Computed volume per atom and density for a set of crystals that contain mercury

For 12 crystals that contain mercury, the volume per atom and density were calculated with PBE, using VASP. The table collects the results. Unlike the other columns, the mean atomic mass comes from the chemical formula, not from the calculations.

| crystal | structure | volume per atom (Å³) | density (g/cm³) | mean atomic mass (u) |
|---|---|---|---|---|
| Ti2Hg | P4/mmm | 19.24 | 8.5 | 98.8 |
| HgTe2 | P4/nmm | 39.25 | 6.4 | 151.9 |
| HgSe | NiAs type | 25.00 | 9.3 | 139.8 |
| TaHg2P3 | P6/mmm | 20.44 | 9.1 | 112.5 |
| HgMo | P4/mmm | 18.07 | 13.6 | 148.3 |
| HgBr3 | P6_3/mmc | 33.76 | 5.4 | 110.1 |
| HgOs | CsCl type | 17.27 | 18.8 | 195.4 |
| SrHg | CsCl type | 32.50 | 7.4 | 144.1 |
| BeHg | R-3m | 16.39 | 10.6 | 104.8 |
| HgRhSi | P4/nmm | 17.97 | 10.2 | 110.5 |
| HgTe | P6_3mc | 36.80 | 7.4 | 164.1 |
| Na2Hg | P6_3/mmc | 28.64 | 4.8 | 82.2 |

There is a tendency for the density to be lower in crystals whose volume per atom is larger. The tendency does not hold for HgTe and Na2Hg. The volume per atom of HgTe is larger (36.80 Å³ against 28.64 Å³), but its density is higher (7.4 g/cm³ against 4.8 g/cm³). Why is HgTe the denser crystal despite its larger volume per atom? Its atoms are heavier on average, 164.1 u compared with 82.2 u for Na2Hg. Since density is mean atomic mass divided by volume per atom, this accounts for the difference.